Calculations with EAM in LAMMPS provide the Poisson's ratio, elastic constant C33 and density of 11 crystals that contain nickel, which are given in the table below.

| crystal | Poisson's ratio | C33 (GPa) | density (g/cm³) |
|---|---|---|---|
| CoNi3Cu4 (R3m) | 0.289 | 270.1 | 8.93 |
| CoNiCu (I4mm) | 0.304 | 207.5 | 8.90 |
| Fe4CoNi5 (P4/mmm) | 0.325 | 180.1 | 8.50 |
| FeNi2Pd (P4/mmm) | 0.340 | 178.8 | 9.47 |
| FeCo2Ni (P4/mmm) | 0.342 | 190.2 | 8.61 |
| FeCo2Ni (I-4m2) | 0.342 | 186.4 | 8.62 |
| CoNiPd (P3m1) | 0.344 | 268.9 | 9.88 |
| CoNi2Pd2 (R3m) | 0.348 | 260.9 | 10.09 |
| Fe3Ni3Pt (R3m) | 0.354 | 270.2 | 10.92 |
| NiPd (P4/mmm) | 0.356 | 188.5 | 10.44 |
| Fe2NiPt (R3m) | 0.368 | 254.4 | 12.56 |

On the whole, the crystals with the higher density are also those with the higher Poisson's ratio. Compare CoNi3Cu4 with FeCo2Ni (P4/mmm). The density is higher for CoNi3Cu4 (8.93 g/cm³, against 8.61 g/cm³), while the Poisson's ratio of CoNi3Cu4 is lower (0.289, against 0.342).